Here are 11 crystals that contain silicon together with their net spin moments per atom. These values are calculated, not measured: the method is MS2, and the program is VASP. Keep in mind that the geometries come from an earlier relaxation with PBEsol. One column is different: the mean atomic mass is simply taken from the formula of each crystal.

\begin{tabular}{lrrr}
\hline
crystal & structure & net moment per atom (μB) & mean atomic mass (u) \\
\hline
Mn2Ni4AuSi & R-3m & 1.15 & 71.21 \\
Co2Pt3Ru2Si2Ge2 & P3m1 & 0.25 & 100.61 \\
Co4PtRu2Si2Ge2 & P3m1 & 0.35 & 75.85 \\
CeAu2Si2 & I4/mmm & 0.20 & 118.05 \\
LuFe6Si3Ge3 & P-6m2 & 0.62 & 62.48 \\
La4Mn3RuSi4 & Pmm2 & 0.49 & 77.82 \\
Co2SiGe & Pmn2\_1 & 0.25 & 54.65 \\
Ti3Co3SiGe2 & P-62m & 0.15 & 54.86 \\
Co5Ru2Si2Ge2 & P3m1 & 0.41 & 63.48 \\
MnGa2SiO6 & P-6m2 & 0.47 & 31.85 \\
CoPtRu2Si4 & Pm & 0.03 & 71.06 \\
\hline
\end{tabular}

If we sort the crystals by net spin moment per atom, the mean atomic mass values come out in no recognisable order. Of all the crystals listed, Mn2Ni4AuSi has the largest net spin moment per atom, 1.15 μB, while CoPtRu2Si4 has the smallest, 0.03 μB.